Calculations with PBE in GPAW gave the minimum direct gap and ionisation energy of 14 films that contain silicon. The table shows the results.

```
crystal         crystal structure                     film  minimum direct gap (eV)  ionisation energy (eV)
K2SiF6(110)                 Fm-3m                   11.7 Å                      6.7                     8.3
ZrSiO4(100)                 I-4m2                    3.8 Å                      4.0                     7.3
SiO2(100)                I4_1/amd                    7.1 Å                      4.5                     7.2
Si7Te2S12(110)                  –  14 Å, Te at the surface                      1.7                     5.8
SiGe(10-10)                  R-3m          3.4 Å, H-capped                      2.3                     5.2
MgSiAs2(110)                I-42d                    8.4 Å                      0.9                     5.1
SiGe2Sn(11-20)               P3m1          6.2 Å, H-capped                      2.1                     5.0
Si3C(100)                    Fmm2                    6.8 Å                      0.7                     4.9
SiSn(110)             zinc blende          6.4 Å, H-capped                      1.5                     4.7
Si3Ge(001)                   P2/m          6.8 Å, H-capped                      1.1                     4.6
SiSn3(11-20)                  R3m          9.0 Å, H-capped                      0.9                     4.6
SiGe2Pb(010)                   Cm                    4.2 Å                      0.7                     4.6
Si2Ge(010)                   Imm2         17.7 Å, H-capped                      0.9                     4.5
SiGe5(010)                   Imm2         18.1 Å, H-capped                      0.8                     4.4
```

Crystals with a larger minimum direct gap mostly have a higher ionisation energy as well. An exception is Si2Ge(010). Its minimum direct gap of 0.9 eV is larger than the 0.7 eV of Si3C(100). Its ionisation energy of 4.5 eV is lower than the 4.9 eV of Si3C(100). In this table, the ionisation energy of K2SiF6(110) is the highest, at 8.3 eV. That of SiGe5(010) is the lowest, at 4.4 eV. The 6 crystals that contain germanium have a mean ionisation energy of 4.7 eV. The others have a mean of 6.0 eV.